A table of 11 phosphorus vacancies is given below, with the maximum gap near the Fermi level, defect formation energy and outward shift of the neighbours of each. These quantities were computed with r2SCAN, and the unnamed code was used for the calculations.

| crystal | crystal structure | defect | max. gap near the Fermi level (eV) | defect formation energy (eV) | mean outward shift of neighbours (Å) |
|---|---|---|---|---|---|
| Al6GaP7 | Cm | P vacancy (site 1 of 7), cell of 41 atoms | 1.4 | 4.764 | -0.183 |
| Ca2Be4As3P | Cm | P vacancy, cell of 49 atoms | 1.3 | 4.309 | 0.125 |
| AlGa2In2P5 | Cm | P vacancy (next to 2 Ga and 2 In), cell of 29 atoms | 1.2 | 3.133 | -0.164 |
| GaIn3P4 | Amm2 | P vacancy (next to 1 Ga and 3 In), cell of 31 atoms | 0.9 | 2.786 | -0.140 |
| Ga2AsP | P-4m2 | P vacancy, cell of 31 atoms | 0.8 | 4.027 | -0.160 |
| CuP2 | P2_1/c | P vacancy (4-fold site), cell of 23 atoms | 0.6 | 2.553 | 0.035 |
| Ga3In4AsP6 | Cm | P vacancy (site 2 of 6), cell of 27 atoms | 0.4 | 3.226 | -0.163 |
| HgP4 | P2_1/c | P vacancy (next to 2 P), cell of 39 atoms | 0.4 | 1.415 | -0.203 |
| Ga2InP3 | P6_3mc | P vacancy (next to 1 Ga and 3 In), cell of 35 atoms | 0.3 | 2.368 | -0.266 |
| GaIn2P3 | P3m1 | P vacancy (site 6 of 6), cell of 35 atoms | 0.3 | 3.634 | -0.057 |
| In4PN3 | P-43m | P vacancy, cell of 31 atoms | 0.2 | 1.300 | -0.224 |

The largest maximum gap near the Fermi level in the table is found for the P vacancy in Al6GaP7 (1.4 eV), and the smallest maximum gap near the Fermi level for the P vacancy in In4PN3 (0.2 eV). It can be seen that maximum gap near the Fermi level and defect formation energy mostly rise together: the crystals with a larger maximum gap near the Fermi level usually have a higher defect formation energy. Not all crystals follow the trend, as the P vacancy in CuP2 and the P vacancy in GaIn2P3 show. The maximum gap near the Fermi level is larger for the P vacancy in CuP2 (0.6 eV versus 0.3 eV), but the defect formation energy of the P vacancy in CuP2, 2.553 eV, is lower than that of the P vacancy in GaIn2P3, 3.634 eV.